# Exercise: mean nearest-neighbour distance, minimum direct gap and ionisation energy for a set of films with (110) faces

The mean nearest-neighbour distance, minimum direct gap and ionisation energy of 9 films with (110) faces appear in the table that follows. They come from calculations with r2SCAN+rVV10, carried out in the unnamed code.

```json
[
  {"crystal": "BeO(110)", "crystal structure": "P4_2/mnm", "film": "11.4 Å", "mean nearest-neighbour distance (Å)": 1.55, "minimum direct gap (eV)": 2.74, "ionisation energy (eV)": 5.2},
  {"crystal": "Y2Si2O7(110)", "crystal structure": "C2/m", "film": "5.4 Å", "mean nearest-neighbour distance (Å)": 1.73, "minimum direct gap (eV)": 4.28, "ionisation energy (eV)": 6.3},
  {"crystal": "SiGeO4(110)", "crystal structure": "I4_1md", "film": "4.3 Å", "mean nearest-neighbour distance (Å)": 1.73, "minimum direct gap (eV)": 3.96, "ionisation energy (eV)": 9.1},
  {"crystal": "AlN(110)", "crystal structure": "zinc blende", "film": "13.9 Å", "mean nearest-neighbour distance (Å)": 1.86, "minimum direct gap (eV)": 3.40, "ionisation energy (eV)": 5.8},
  {"crystal": "ScN(110)", "crystal structure": "zinc blende", "film": "8.6 Å", "mean nearest-neighbour distance (Å)": 2.05, "minimum direct gap (eV)": 2.04, "ionisation energy (eV)": 3.7},
  {"crystal": "ScInN2(110)", "crystal structure": "P4/mmm", "film": "11.4 Å", "mean nearest-neighbour distance (Å)": 2.24, "minimum direct gap (eV)": 0.98, "ionisation energy (eV)": 3.9},
  {"crystal": "GaP(110)", "crystal structure": "zinc blende", "film": "7.8 Å", "mean nearest-neighbour distance (Å)": 2.33, "minimum direct gap (eV)": 2.10, "ionisation energy (eV)": 5.6},
  {"crystal": "MgZnTe2(110)", "crystal structure": "I-42d", "film": "11.1 Å", "mean nearest-neighbour distance (Å)": 2.64, "minimum direct gap (eV)": 2.64, "ionisation energy (eV)": 5.7},
  {"crystal": "HgZnTe2(110)", "crystal structure": "I-42d", "film": "11.1 Å", "mean nearest-neighbour distance (Å)": 2.65, "minimum direct gap (eV)": 1.33, "ionisation energy (eV)": 5.2}
]
```

Of all the crystals listed, Y2Si2O7(110) has the largest minimum direct gap (4.28 eV) and ScInN2(110) the smallest (0.98 eV). As a general tendency, where the ionisation energy is higher, the minimum direct gap is larger too. This does not hold for every pair. Although the ionisation energy of GaP(110) (5.6 eV) is higher than that of BeO(110) (5.2 eV), the minimum direct gap of GaP(110) is smaller: 2.10 eV against 2.74 eV. Splitting the table, the mean minimum direct gap is 3.66 eV for the 3 crystals that contain oxygen and 2.08 eV for the remaining ones.